### Computed volume per atom, shear modulus, Poisson's ratio and transverse speed of sound, crystals that contain tin

The following table holds calculated volume per atom, shear modulus, Poisson's ratio and transverse speed of sound for 16 crystals that contain tin. We run all calculations with MACE-MPA-0 in MACE 0.3.16.

```
crystal      structure  volume per atom (Å³)  shear modulus (GPa)  Poisson's ratio  transverse speed of sound (km/s)
Ba3Zr2SnO9       P-3m1                 15.14                   84           0.2552                              3.65
CuAu2Sn3          C2/m                 22.36                   19           0.3823                              1.36
Ni2SnBi          P-3m1                 18.74                   43           0.2961                              2.09
MnSnN2            C2/m                 12.01                   40           0.3551                              2.38
ZrSnS4            Imma                 24.26                   23           0.2591                              2.43
Cd2Sn4Se3S3       P2/m                 25.12                   18           0.3493                              1.79
MgSnPb2Te4        P2/m                 32.64                   20           0.2778                              1.72
Sn4S7O             R3m                 22.96                   27           0.2630                              2.51
Ti4Pt4SnPb3      P-43m                 20.99                   38           0.3561                              1.83
Ti2GeSnO8          P-1                 10.90                  103           0.2732                              4.43
Cd2SnO4           Imma                 14.55                   39           0.3488                              2.44
ZrNi2Sn       P6_3/mmc                 16.06                   77           0.2946                              3.02
NiCu4AgSn2          Pm                 14.95                   33           0.3613                              1.89
Si3Ge3SnC           Cm                 19.70                   25           0.3255                              2.32
SiGeSn2O8         Pmmn                 10.70                   99           0.2792                              4.06
Cu2AuPdSn2      P4/nmm                 18.05                   23           0.3805                              1.49
```

The transverse speed of sound ranges from 1.36 km/s for CuAu2Sn3 to 4.43 km/s for Ti2GeSnO8. In most cases, a higher shear modulus goes together with a higher transverse speed of sound. Compare Ni2SnBi with Sn4S7O: Ni2SnBi has the higher shear modulus, 43 GPa against 27 GPa, while its transverse speed of sound of 2.09 km/s is lower than the 2.51 km/s of Sn4S7O. Averaging the transverse speed of sound gives 3.60 km/s over the 3 crystals that contain germanium and 2.20 km/s over the others.